We begin with a table of 13 point defects in crystals that contain selenium. It shows the distance to the site's neighbours and change in volume per atom of each crystal, calculated in VASP with PBE+D3(BJ).

```
crystal,crystal structure,defect,mean distance to neighbours (Å),change in volume (%)
Ga3InSe3S,P3m1,"Si-doped, cell of 32 atoms",2.382,-1.911
NbMoSe3S,P3m1,"Br-doped, cell of 24 atoms",2.584,-0.828
HfTiTe2Se2,P3m1,25% As,2.662,-2.907
NbWSe4,P-3m1,"V-doped, cell of 36 atoms",2.500,-0.317
VWSe2S2,P-6m2,"Br-doped, cell of 24 atoms",2.611,0.173
TiMoTe2Se2,P-6m2,"As-doped, −0.8% biaxial strain in the (0001) plane, cell of 24 atoms",2.560,-0.865
PdPtSe4,P2/m,"I-doped, cell of 24 atoms",2.692,2.474
Ga2In2TeSe3,P3m1,16.7% P,2.533,-3.101
Ga4Te2SeS,P3m1,4.17% Si,2.542,-0.601
GaIn3Se3S,P3m1,"Cd-doped, −1.6% biaxial strain in the (0001) plane, cell of 32 atoms",2.647,-1.179
Ga6In2Se5S3,P3m1,5.56% Cd,2.603,0.189
NbSeS,P-6m2,"Ta-doped, cell of 24 atoms",2.474,0.186
GaInTeSe,R3m,"As-doped, −2.4% biaxial strain in the (0001) plane, cell of 28 atoms",2.599,-2.358
```

The change in volume per atom does not follow the distance to the site's neighbours in any clear way here. The crystals Br-doped VWSe2S2 and As-doped GaInTeSe agree closely in distance to the site's neighbours (2.611 Å against 2.599 Å) but differ markedly in change in volume per atom (0.173 % against −2.358 %). The distance to the site's neighbours ranges from 2.382 Å for Si-doped Ga3InSe3S to 2.692 Å for I-doped PdPtSe4.